The following table contains the band gaps of 11 crystals of space group R-3. These values were obtained by calculation with r2SCAN, run in VASP. Before these calculations, the structures had been relaxed using PBE. The mean atomic mass was determined from the chemical formula and not from the calculations.

```
crystal    mean atomic mass (u)  band gap (eV)
Co2Te3                   100.13          0.000
MgHfO3                    50.16          5.623
SnPbB2O6                  44.35          3.760
ZnIn2SiO6                 41.91          2.160
KSbO3                     41.77          3.111
Na2TaNbO6                 41.58          2.667
SiPbB2O6                  35.29          4.889
Sc4Zr3O12                 33.97          4.401
LiNbO3                    29.57          4.360
Li2NbVO6                  25.37          1.513
Li8WO6                    22.36          0.000
```

Knowing the band gap of a crystal in this table gave little indication of its mean atomic mass.